Each row holds one of 12 crystals of space group P6_3/mmc, together with its density and volume per atom. The values come from r2SCAN+SOC calculations run in the unnamed plane-wave code.

\begin{tabular}{lrr}
\hline
crystal & density (g/cm³) & volume per atom (Å³) \\
\hline
Zr2S & 5.81 & 20.4 \\
ThPt3 & 18.09 & 18.8 \\
ThAl3 & 6.13 & 21.2 \\
CaIn2 & 5.53 & 27.0 \\
MgCd3 & 7.15 & 21.0 \\
TaP & 11.06 & 15.9 \\
BaAgP & 5.85 & 26.2 \\
Mg2PtSn & 7.75 & 19.4 \\
Nb2AlC & 6.42 & 14.5 \\
LiAuTe & 7.70 & 23.8 \\
MgSn3 & 6.21 & 25.4 \\
Ni3Sb & 9.84 & 12.6 \\
\hline
\end{tabular}

As a tendency, density drops as volume per atom grows. Entries with a larger volume per atom generally show a lower density. For Mg2PtSn and Nb2AlC the tendency is reversed: volume per atom 19.4 Å³ against 14.5 Å³, density 7.75 g/cm³ against 6.42 g/cm³, so Mg2PtSn has the larger volume per atom but the higher density.

For Mg2PtSn, the larger volume per atom is outweighed by heavier atoms: a mean atomic mass of 90.6 u against 56.2 u for Nb2AlC. This is why Mg2PtSn is the denser of the two. Of all entries, ThPt3 has the highest density (18.09 g/cm³) and CaIn2 the lowest (5.53 g/cm³).